Crystals of 5 elements: Poisson's ratio, mean nearest-neighbour distance and Young's modulus

The following table collects calculated Poisson's ratio, mean nearest-neighbour distance and Young's modulus for 14 crystals of 5 elements. We obtain them with PET-MAD-S 1.6 in UPET 0.3.1. We take the mean atomic mass from the chemical formula. No calculation is needed for it.

| crystal | Poisson's ratio | mean nearest-neighbour distance (Å) | mean atomic mass (u) | Young's modulus (GPa) |
|---|---|---|---|---|
| Sr2Pb2Bi2AsCl3 (Cm) | 0.34 | 2.9606 | 118.89 | 27.6 |
| Na4Ag4Te2SeS (I4mm) | 0.31 | 2.8643 | 74.14 | 40.1 |
| AlGa2Cd3Bi3Te3 (Cc) | 0.29 | 2.7444 | 126.12 | 49.0 |
| Zn2Cd2TeSe2S (P3m1) | 0.33 | 2.5063 | 84.15 | 53.1 |
| Mg3ZnCd2Se3S3 (Cm) | 0.34 | 2.4618 | 58.02 | 53.7 |
| MgZn2CdSe2S2 (Cmm2) | 0.33 | 2.4244 | 61.19 | 62.7 |
| Al3In3Sb2AsP3 (P1) | 0.27 | 2.5003 | 69.73 | 80.5 |
| Ga2In2SbAsP2 (P1) | 0.27 | 2.4645 | 78.46 | 82.4 |
| Ga2InSbAsP (Pmn2_1) | 0.26 | 2.4788 | 80.32 | 82.7 |
| AlGaIn3As2P3 (Cm) | 0.28 | 2.4420 | 68.39 | 87.5 |
| Ca6Ag6SbAsP4 (P-6) | 0.25 | 2.7996 | 67.13 | 96.8 |
| Al2GaIn3As3N3 (Cm) | 0.29 | 2.1072 | 61.24 | 112.0 |
| Al5GaIn2As5N3 (Pm) | 0.27 | 2.1304 | 53.18 | 121.8 |
| Al2GaIn2B3P8 (Pm) | 0.24 | 2.1752 | 39.60 | 151.0 |

The Young's modulus and the Poisson's ratio tend to move in opposite directions: a higher Young's modulus usually comes with a lower Poisson's ratio. Compare Al2GaIn3As3N3 with Al3In3Sb2AsP3: the Young's modulus is 112.0 GPa for Al2GaIn3As3N3 and 80.5 GPa for Al3In3Sb2AsP3, while the Poisson's ratio is 0.29 and 0.27. So the crystal with the higher Young's modulus here has the higher Poisson's ratio. The comparison of Mg3ZnCd2Se3S3 with Na4Ag4Te2SeS shows the same kind of departure. With 53.7 GPa against 40.1 GPa, Mg3ZnCd2Se3S3 has the higher Young's modulus, but its Poisson's ratio of 0.34 is higher than that of Na4Ag4Te2SeS, which is 0.31. On average, the Poisson's ratio is 0.33 for the 3 crystals that contain zinc and 0.28 for the rest.